## Tabulated lattice parameter c and Fermi velocity of crystals of the CdI2 type

The table below lists the lattice parameter c and Fermi velocity of 8 crystals of the CdI2 type, as calculated with LDA in Quantum ESPRESSO 7.5.

```
crystal  c (Å)  mean Fermi velocity (×10⁵ m/s)
TiTe2    6.331                             4.6
Sn2O     6.326                             9.3
Co2Pd    6.143                             3.9
NbSe2    6.049                             5.3
TaS2     5.709                             5.8
IrTe2    5.285                             6.0
IrSe2    4.921                             4.7
IrS2     4.642                             4.9
```

From these data, no systematic connection between Fermi velocity and lattice parameter c can be identified. Of the crystals in the table, Sn2O has the highest Fermi velocity, at 9.3 ×10⁵ m/s, and Co2Pd has the lowest, at 3.9 ×10⁵ m/s. Where only one element changes, moving down a group of the periodic table, the Fermi velocity does not change in one direction throughout: IrS2 4.9 ×10⁵ m/s, IrSe2 4.7 ×10⁵ m/s, IrTe2 6.0 ×10⁵ m/s.